### Copper interstitials: maximum shift of a host atom and defect formation energy

Here we collect 16 copper interstitials. For each, the maximum shift of a host atom and defect formation energy were calculated with SevenNet-l3i5, using SevenNet.

<table>
<tr><th>crystal</th><th>crystal structure</th><th>defect</th><th>max. shift of a host atom (Å)</th><th>defect formation energy (eV)</th></tr>
<tr><td>HfC</td><td>zinc blende</td><td>Cu interstitial, cell of 33 atoms</td><td>0.10</td><td>−0.296</td></tr>
<tr><td>Ge2BiSb3Te8</td><td>P1</td><td>Cu interstitial, cell of 29 atoms</td><td>0.80</td><td>−0.029</td></tr>
<tr><td>AlGa4InSb6</td><td>R3</td><td>Cu interstitial, cell of 25 atoms</td><td>0.14</td><td>0.635</td></tr>
<tr><td>SrCd2As2</td><td>P-3m1</td><td>Cu interstitial, +1.2% biaxial strain in the (0001) plane, cell of 31 atoms</td><td>0.25</td><td>0.873</td></tr>
<tr><td>Ga2AsP</td><td>R3m</td><td>Cu interstitial, cell of 29 atoms</td><td>0.07</td><td>0.984</td></tr>
<tr><td>Si7Ge3</td><td>R3m</td><td>Cu interstitial, cell of 31 atoms</td><td>0.06</td><td>1.108</td></tr>
<tr><td>Si7Ge</td><td>P-43m</td><td>Cu interstitial, cell of 33 atoms</td><td>0.05</td><td>1.190</td></tr>
<tr><td>Si</td><td>diamond</td><td>Cu interstitial, cell of 33 atoms</td><td>0.02</td><td>1.192</td></tr>
<tr><td>AlCuSe2</td><td>I-42d</td><td>Cu interstitial, cell of 33 atoms</td><td>0.21</td><td>1.348</td></tr>
<tr><td>GaInCu2O4</td><td>P-3m1</td><td>Cu interstitial, cell of 33 atoms</td><td>0.37</td><td>2.067</td></tr>
<tr><td>K2O</td><td>antifluorite</td><td>Cu interstitial, cell of 49 atoms</td><td>1.89</td><td>2.283</td></tr>
<tr><td>GaF3</td><td>R-3c</td><td>Cu interstitial, cell of 33 atoms</td><td>0.12</td><td>2.649</td></tr>
<tr><td>InAlN2</td><td>I-42d</td><td>Cu interstitial, cell of 33 atoms</td><td>0.15</td><td>3.455</td></tr>
<tr><td>YNbO4</td><td>P2/c</td><td>Cu interstitial, cell of 25 atoms</td><td>0.14</td><td>3.544</td></tr>
<tr><td>ZrHfO4</td><td>Pc</td><td>Cu interstitial, cell of 25 atoms</td><td>0.22</td><td>3.608</td></tr>
<tr><td>SiO2</td><td>P4_12_12</td><td>Cu interstitial, cell of 25 atoms</td><td>0.04</td><td>3.609</td></tr>
</table>

In this table, the defect formation energy and the maximum shift of a host atom show no clear relation to each other.